# Crystals that contain iridium: volumes per atom

The values of volumes per atom shown here for 15 crystals that contain iridium were obtained from calculations with PBE, run in Quantum ESPRESSO. The mean atomic mass is not a result of the calculations, but follows directly from the chemical formula.

```
crystal             mean atomic mass (u)  volume per atom (Å³)
AgPtIr3 (R3m)                     175.92                 15.24
FePt2Ir (Heusler)                 159.56                 14.90
VIr3 (Cu3Au type)                 156.90                 14.06
AgIr (P4/mmm)                     150.05                 16.12
RhIr (P4/mmm)                     147.56                 14.26
CoIr2Ru (C2/m)                    136.11                 13.50
Ni2AuIr (Pmmm)                    126.64                 13.62
FeNiIr2 (P4/mmm)                  124.74                 13.04
TaNbIrRu5 (Pmm2)                  121.43                 14.80
Co2NiIr (P4/mmm)                   92.19                 11.98
MnIrSi (Pnma)                      91.75                 14.05
Al2RhIr (Heusler)                  87.27                 13.64
IrWO4 (P-42_1m)                    73.34                 11.38
Mn9AgIr2N3 (P-3m1)                 68.58                 12.19
Sr2TiIrO6 (P4/mcc)                 51.13                 12.36
```

The largest volume per atom in the table belongs to AgIr (16.12 Å³), the smallest to IrWO4 (11.38 Å³). In most pairs of crystals, the one with the larger volume per atom also has the higher mean atomic mass. The tendency does not hold for TaNbIrRu5 and CoIr2Ru. Although the volume per atom of TaNbIrRu5 is larger (14.80 Å³ compared with 13.50 Å³), its mean atomic mass of 121.43 u is lower than the 136.11 u of CoIr2Ru. Likewise, MnIrSi has the larger volume per atom when set against FeNiIr2, at 14.05 Å³ versus 13.04 Å³, while its mean atomic mass, at 91.75 u, is lower than the 124.74 u of FeNiIr2.